**Calculated transverse speed of sound and elastic constant C33 for crystals that contain rhenium**

This table holds transverse speed of sound and elastic constant C33 of 7 crystals that contain rhenium. Each value is a PET-OMAD-S result from UPET.

```
crystal            transverse speed of sound (km/s)  C33 (GPa)
ReWO6 (P4/mmm)                                 4.20      628.4
TaReMoP3 (P-6)                                 3.15      405.1
Re2Si (I4/mmm)                                 2.88      401.1
NbRe2 (CdI2 type)                              2.32      413.1
Re6WMo (P-6m2)                                 2.10      455.0
CuRe (P4/mmm)                                  1.99      321.3
NaReO4 (I4_1/a)                                1.53       49.5
```

Mostly, the transverse speed of sound is higher in crystals whose elastic constant C33 is higher. Re6WMo and TaReMoP3 go against this. Re6WMo has the higher elastic constant C33 (455.0 GPa against 405.1 GPa), yet its transverse speed of sound is lower: 2.10 km/s against 3.15 km/s.